**Volume per atom, maximum atomic spin moment and band gap on the k-point mesh for a set of crystals of four elements**

The following table gives calculated values for 12 crystals of four elements: the volume per atom, maximum atomic spin moment and band gap on the k-point mesh, obtained with PBE+U in VASP. Gaps under 0.1 eV are given as zero. Some of these crystals exist only on paper, and calculations like these do not show which of them can be made.

```
crystal               volume per atom (Å³)  max. spin moment of an atom (μB)  gap on the k-point mesh (eV)
Sr8CaEuSi6 (I4/m)                    31.73                              6.76                          0.00
Eu2LuTaO6 (Fm-3m)                    14.33                              6.74                          2.19
VMn2PO7 (Cm)                         12.55                              4.61                          1.67
BaNaFeO3 (Cmce)                      17.80                              4.11                          2.70
NaAlFeF6 (Imma)                      14.13                              3.79                          3.38
K2La2Mn3O10 (I4/mmm)                 12.87                              3.30                          0.00
Ba3TiMn2O9 (Cmm2)                    12.93                              3.30                          0.00
V4Mn2Ni3O18 (P-1)                    11.34                              3.14                          0.74
V2CrCoO8 (C2/m)                      12.37                              3.08                          0.64
CsV2CrO7 (P2/c)                      14.11                              2.92                          2.19
AlInCo4O7 (P6_3/mmc)                 11.92                              2.68                          0.96
LiVOF3 (P2_1)                        12.47                              1.08                          1.51
```

The largest maximum atomic spin moment belongs to Sr8CaEuSi6, at 6.76 μB. The smallest maximum atomic spin moment belongs to LiVOF3, at 1.08 μB. As a tendency, a larger volume per atom goes with a larger maximum atomic spin moment. A few crystals may depart from it. Compare CsV2CrO7 with VMn2PO7: the volume per atom is larger for CsV2CrO7 (14.11 Å³) than for VMn2PO7 (12.55 Å³), while the maximum atomic spin moment of CsV2CrO7 (2.92 μB) is smaller than that of VMn2PO7 (4.61 μB). This is an exception to the tendency. LiVOF3 and V4Mn2Ni3O18 also go against the tendency. The volume per atom of LiVOF3 is larger, 12.47 Å³ compared with 11.34 Å³, but its maximum atomic spin moment is smaller, with 1.08 μB against 3.14 μB for V4Mn2Ni3O18. Compare Eu2LuTaO6 and CsV2CrO7. With a volume per atom of 14.33 Å³ and 14.11 Å³, they are almost alike in this respect, yet the maximum atomic spin moment is 6.74 μB for Eu2LuTaO6 and 2.92 μB for CsV2CrO7. If we take only the 5 crystals that contain vanadium, the mean maximum atomic spin moment is 2.97 μB. The crystals outside this group give a mean of 4.38 μB.